Below, 15 films that contain zinc are compared by their mean nearest-neighbour distance and surface energy, each calculated with PET-MAD-S 1.6 as implemented in UPET.

```
crystal            crystal structure    film  mean nearest-neighbour distance (Å)  surface energy (J/m²)
ZrZnN2(11-20)                   P3m1   4.9 Å                               1.9318                  1.724
ZnCu2(001)                      Cmcm   9.2 Å                               2.5252                  1.602
ScZn3(0001)                 P6_3/mmc   4.4 Å                               2.6766                  1.301
MgZn(001)                       C2/m   9.2 Å                               2.7210                  0.874
LaZnAgAs2(11-20)                P3m1   6.4 Å                               2.6022                  0.808
Zn2As3I(001)                    C2/c  11.6 Å                               2.4861                  0.800
BaZn2P2(101)                  I4/mmm   3.8 Å                               2.4865                  0.678
MgZnF4(100)                     Cmmm   6.5 Å                               1.9520                  0.590
CaZnCdSb2(11-20)                P3m1   9.1 Å                               2.8156                  0.569
Zn5Te4Se(100)                    I-4   4.7 Å                               2.4942                  0.509
Mg2Zn3S5(11-20)                  R3m   3.9 Å                               2.2811                  0.483
ZnCdPF(11-20)                  P-6m2   8.1 Å                               2.3150                  0.334
Zn4TeSe2S(11-20)                P3m1   8.2 Å                               2.3822                  0.309
MgZnTe2(11-20)                  P3m1  11.2 Å                               2.6550                  0.309
Zn2CdTe2Se(11-20)               P3m1   4.3 Å                               2.5150                  0.232
```

Of all entries, ZrZnN2(11-20) shows the highest surface energy, 1.724 J/m², and Zn2CdTe2Se(11-20) the lowest, 0.232 J/m². The surface energy does not follow the mean nearest-neighbour distance in any clear way across this set. The mean nearest-neighbour distance of ZrZnN2(11-20), 1.9318 Å, is close to that of MgZnF4(100), 1.9520 Å. Their surface energy values, however, are clearly apart (1.724 J/m² for ZrZnN2(11-20) and 0.590 J/m² for MgZnF4(100)).